Calculations with MACE-MPA-0, run in MACE 0.3.16, provide the formation energy and mean nearest-neighbour distance of the 13 crystals that contain aluminium below. The mean atomic mass does not come from the calculations. It follows from the formula.

| crystal | structure | mean atomic mass (u) | formation energy (eV/atom) | mean nearest-neighbour distance (Å) |
|---|---|---|---|---|
| Al2SiO5 | Pnma | 20.3 | -3.10 | 1.69 |
| ScAlO3 | Pnma | 24.0 | -3.42 | 1.94 |
| Al2RuB6 | R-3m | 24.4 | 0.02 | 1.92 |
| ScAlN2 | R-3m | 25.0 | -1.55 | 2.13 |
| Cr2AlB2 | Cmmm | 30.5 | -0.47 | 2.03 |
| MgAl2Ga | I-4m2 | 37.0 | -0.02 | 2.93 |
| Ce2AlRuO6 | P4/mmm | 50.4 | -2.66 | 2.05 |
| AlGa6InAs8 | Pm | 72.5 | -0.34 | 2.49 |
| AlGaMo6 | Pm-3 | 84.1 | -0.21 | 2.55 |
| Nb6AlPt | Pm-3 | 97.4 | -0.33 | 2.66 |
| LiLu4AlSe8 | F-43m | 97.5 | -1.61 | 2.60 |
| Al3CoPt4 | P3m1 | 115.0 | -0.57 | 2.55 |
| AlPt2Mo | Pmm2 | 128.3 | -0.56 | 2.72 |

As a rule, the mean atomic mass is higher where the mean nearest-neighbour distance is larger, with some exceptions. Compared with Al3CoPt4, MgAl2Ga has a larger mean nearest-neighbour distance (2.93 Å against 2.55 Å) and still a mean atomic mass that is lower (37.0 u against 115.0 u).